Calculated change in volume per atom, distance to the site's neighbours and substitution energy of point defects in crystals that contain niobium

The table below lists the change in volume per atom, distance to the site's neighbours and substitution energy of 17 point defects in crystals that contain niobium. All values were calculated with SevenNet-l3i5 using SevenNet.

| crystal | crystal structure | defect | change in volume (%) | mean distance to neighbours (Å) | substitution energy (eV) |
|---|---|---|---|---|---|
| Nb2AsP | Cm | Mo-doped, cell of 24 atoms | −1.16 | 2.53 | 0.60 |
| NbCo3 | P6_3/mmc | W-doped, cell of 24 atoms | −0.88 | 2.56 | 0.15 |
| TiNbCo4 | F-43m | Mo-doped, cell of 24 atoms | −0.64 | 2.78 | 0.30 |
| TaNb2CN2 | C2 | O-doped, +2.4% biaxial strain in the (100) plane, cell of 24 atoms | −0.60 | 2.30 | −3.38 |
| Hf3Nb2C5 | R-3m | N-doped, cell of 30 atoms | −0.24 | 2.32 | −1.46 |
| NbSnS2 | P6_3/mmc | In-doped, cell of 32 atoms | −0.24 | 2.83 | −0.11 |
| Nb3Ge | Pm-3n | As-doped, cell of 32 atoms | −0.07 | 2.90 | −0.29 |
| NbSiC2 | P3m1 | Ta-doped, cell of 36 atoms | 0.04 | 2.09 | −0.25 |
| Nb2PC | P6_3/mmc | O-doped, cell of 32 atoms | 0.16 | 2.30 | −1.37 |
| Nb3Sn | Pm-3n | Pb-doped, cell of 32 atoms | 0.28 | 3.01 | 1.11 |
| TaNbO5 | P2/m | N-doped, cell of 28 atoms | 0.53 | 1.88 | 4.16 |
| Hf5NbCN5 | P3m1 | Zr-doped, cell of 36 atoms | 0.56 | 2.35 | 0.13 |
| TaNbC2 | P-3m1 | B-doped, cell of 32 atoms | 0.56 | 2.21 | 0.86 |
| NbAl3 | I4/mmm | Hf-doped, cell of 36 atoms | 0.85 | 2.88 | 0.13 |
| Nb3Ga | Pm-3n | In-doped, cell of 32 atoms | 0.96 | 2.97 | 0.74 |
| Ti2NbN3 | I4/mmm | Sn-doped, cell of 30 atoms | 1.63 | 2.18 | 4.78 |
| LiNbO2 | P6_3/mmc | Ca-doped, cell of 32 atoms | 3.15 | 2.25 | −0.70 |

For these crystals, knowledge of the change in volume per atom gives no clear indication of the distance to the site's neighbours. Of the crystals listed, 3 contain tantalum. Their mean distance to the site's neighbours is 2.13 Å, against 2.57 Å for the others. Among the crystals listed, Pb-doped Nb3Sn has the largest distance to the site's neighbours, at 3.01 Å, whereas the smallest distance to the site's neighbours, 1.88 Å, belongs to N-doped TaNbO5.